For 13 crystals that contain fluorine, the band gap and mean nearest-neighbour distance given here come from PBE+D3(BJ) calculations run in SIESTA.

```
crystal    structure  band gap (eV)  mean nearest-neighbour distance (Å)
Na2CuF4       P2_1/c           0.59                               2.0472
AlCuF4          Cmmm           0.61                               1.8868
Li2CuF4       P2_1/c           0.82                               1.9429
LaAgF4         P-6m2           2.70                               2.3954
Cs2CdCl3F       I4mm           3.42                               2.6473
K2IF          P4/mmm           4.18                               3.2563
BaIF          P4/nmm           4.18                               3.0001
LiGaF4          R-3m           4.27                               1.9993
Mg4H5F3         Imm2           4.42                               1.9460
KLaF4          P-6m2           4.42                               2.4157
Li2SnF6        P-31m           4.62                               2.0094
LiAlF4          R-3m           6.46                               1.9549
MgF2          rutile           6.83                               1.9946
```

K2IF has the largest mean nearest-neighbour distance in the table (3.2563 Å), and AlCuF4 has the smallest mean nearest-neighbour distance (1.8868 Å). Knowing the mean nearest-neighbour distance of a crystal here says little about its band gap.